**Minimum direct gap, mean nearest-neighbour distance and surface energy of films that contain boron**

Each of the 13 films that contain boron in this table has its minimum direct gap, mean nearest-neighbour distance and surface energy from an r2SCAN calculation run in VASP.

```
crystal           crystal structure    film  minimum direct gap (eV)  mean nearest-neighbour distance (Å)  surface energy (J/m²)
BSbO4(100)                      I-4   9.6 Å                      3.2                                 1.52                    1.3
AlBN2(11-20)                    R3m   8.5 Å                      3.1                                 1.59                    1.4
TlBS3(010)                   P2_1/c  11.8 Å                      2.4                                 2.16                    0.1
AlBPN(11-20)                   P3m1   7.9 Å                      2.1                                 1.71                    1.4
B5SbAs4(11-20)                  R3m   3.4 Å                      1.7                                 1.99                    1.0
Al2InBP4(11-20)                P3m1   7.5 Å                      1.6                                 2.21                    0.5
Ga2BAs3(11-20)                 P3m1   7.7 Å                      1.3                                 2.24                    0.6
Al2BAs3(010)                   Imm2  11.4 Å                      1.2                                 2.23                    1.1
B5Sb2AsP2(11-20)                R3m   6.9 Å                      0.8                                 2.01                    1.2
Al2B3As5(100)                    C2   4.1 Å                      0.7                                 2.09                    1.2
GaB2As3(100)                   Imm2   7.2 Å                      0.7                                 2.11                    0.9
InBP2(11-20)                    R3m   5.4 Å                      0.5                                 2.07                    0.2
B4PN3(010)                       Cm   4.1 Å                      0.5                                 1.56                    1.5
```

There is no obvious trend linking mean nearest-neighbour distance to minimum direct gap among these crystals. The 6 crystals that contain arsenic have a mean minimum direct gap of 1.1 eV, against 1.9 eV for the rest.